## A table of band gaps for crystals of space group R3

Below are the band gaps of 18 crystals of space group R3. They come from LDA calculations in Quantum ESPRESSO 7.5. All geometries had been optimized with PBEsol before this work. The column for mean atomic mass is derived from the formula rather than calculated. Some of these crystals exist only on paper. The calculations do not show whether all of them can be made.

| crystal | mean atomic mass (u) | band gap (eV) |
|---|---|---|
| Co8Si7Ge | 46.29 | 0.0 |
| Fe3SbO6 | 38.53 | 0.0 |
| V2AlGaO6 | 29.46 | 0.0 |
| NbCr2AlSe6 | 69.77 | 0.0 |
| Ru4Si3Ge | 70.15 | 0.2 |
| Cr2AlGaO6 | 29.67 | 1.2 |
| ZnCdSn2O6 | 51.12 | 1.2 |
| Al2GeSnO6 | 34.13 | 1.4 |
| Al2SiSnO6 | 29.68 | 2.1 |
| LiMgAgC2O6 | 23.56 | 2.3 |
| NaLiZrMoO6 | 31.31 | 2.4 |
| Zr3Si3N8 | 33.57 | 2.4 |
| HfAl2SnO6 | 44.72 | 2.7 |
| Li2TaNbO6 | 38.37 | 3.5 |
| WGe3Pb3O12 | 63.96 | 3.5 |
| Al3InO6 | 29.18 | 3.6 |
| La3ScO6 | 55.77 | 3.9 |
| La2ScInO6 | 53.36 | 4.0 |

We find no clear link between band gap and mean atomic mass in these crystals. On average, the band gap is 2.3 eV for the 14 crystals that contain oxygen. For the rest, it is 0.7 eV.